### Volume per atom, formation energy, band gap and effective electron mass computed for a set of crystals that contain oxygen

The table lists the volume per atom, formation energy, band gap and effective electron mass of 20 crystals that contain oxygen, calculated with r2SCAN in the unnamed plane-wave code.

```
crystal       structure  volume per atom (Å³)  formation energy (eV/atom)  band gap (eV)  electron mass (mₑ)
Y2TiSiO7             Cm                 13.87                     −3.5569            4.8                 3.0
BeAl2O4          P2_1/m                 10.29                     −3.1562            5.2                 0.4
ScGaN2O8            P-4                 11.98                     −0.9743            4.4                 2.5
SrAl2Ge2O8          P-3                 14.61                     −2.6697            4.6                 0.4
NaLaZr2O6         Fm-3m                 13.97                     −3.3327            3.1                 2.8
SrHfAl2O6          Imm2                 10.29                     −3.3343            4.6                 1.1
MoGeH2O6            R-3                  7.97                     −1.3420            1.8                 1.3
TaIrO4           P2_1/c                 10.26                     −1.9404            0.6                 0.8
HfSnPb2O6          C2/m                 13.69                     −2.1799            2.8                 0.3
WSnO5                Cm                 12.78                     −1.9474            2.5                 1.7
TiCd2SiO6         Fm-3m                 10.15                     −2.2626            1.1                 0.2
Na2TaNbO6        P4/mmm                 12.29                     −2.7907            2.1                 0.4
La2Ag2Si3O10     I4/mmm                 11.06                     −2.5873            1.4                 0.7
LaBiTeO2           I4mm                 21.33                     −2.1131            1.2                 0.2
Ba2SrSn3O9         Cmmm                 13.86                     −2.4582            1.8                 0.2
Zn2AlAgS2O2        Fmm2                 15.84                     −1.3204            0.6                 0.2
KSrCO3F           P-6m2                 16.04                     −2.6180            4.7                 0.6
SrBeO2             Cmcm                 11.15                     −2.9108            4.2                 0.5
TaNbIn2O8            P2                 12.09                     −2.5709            3.9                 1.3
KLiNb2O6             R3                 12.55                     −2.7311            3.3                 1.1
```

In these results, effective electron mass and volume per atom did not appear to be related in any clear way. The calculated volume per atom was largest for LaBiTeO2 (21.33 Å³) and smallest for MoGeH2O6 (7.97 Å³). Averaged over the 3 crystals that contain lanthanum, the volume per atom was 15.45 Å³. For the remaining crystals the mean was 12.34 Å³.